## Net spin moment per atom, volume per atom, band gap on the k-point mesh and formation energy in a set of crystals of space group C2/m that contain oxygen

This table gathers calculated net spin moment per atom, volume per atom, band gap on the k-point mesh and formation energy for 13 crystals of space group C2/m that contain oxygen. The calculations were done in VASP 6.6.1 with PBE+U. A gap below 0.1 eV counts as zero.

| crystal | net moment per atom (μB) | volume per atom (Å³) | gap on the k-point mesh (eV) | formation energy (eV/atom) |
|---|---|---|---|---|
| CrFe3Ag4O8 | 0.12 | 12.03 | 0.5 | -1.23 |
| KNa7Co2O6 | 0.00 | 16.04 | 1.3 | -1.49 |
| CrAg2O2F | 0.50 | 13.66 | 0.6 | -1.51 |
| K4VNi2O6 | 0.08 | 17.09 | 1.1 | -1.56 |
| K2Ni2O3F2 | 0.00 | 17.18 | 1.5 | -1.67 |
| Na3Cr6O13 | 0.59 | 11.59 | 0.0 | -2.00 |
| Li3CrFe2O6 | 0.00 | 9.31 | 2.3 | -2.11 |
| LaMn6CoO12 | 1.30 | 10.76 | 0.0 | -2.16 |
| NaV4O8 | 0.08 | 13.74 | 1.1 | -2.40 |
| Sr6MnRu2O12 | 0.43 | 14.19 | 0.0 | -2.59 |
| BaLu2Co2O7 | 0.33 | 12.09 | 0.0 | -2.73 |
| Mg4FeO5 | 0.00 | 9.79 | 2.9 | -2.75 |
| Sr3HfCr2O9 | 0.13 | 12.42 | 0.6 | -3.00 |

On the whole, the net spin moment per atom goes down as the band gap on the k-point mesh goes up: where the band gap on the k-point mesh is larger, the net spin moment per atom tends to be smaller. The tendency does not hold everywhere. Compare CrAg2O2F and BaLu2Co2O7: the band gap on the k-point mesh is 0.6 eV for CrAg2O2F and 0.0 eV for BaLu2Co2O7, while the net spin moment per atom is 0.50 μB for CrAg2O2F and 0.33 μB for BaLu2Co2O7, so the net spin moment per atom of CrAg2O2F is larger. The mean net spin moment per atom is 0.54 μB for the 3 crystals that contain cobalt and 0.19 μB for those that do not.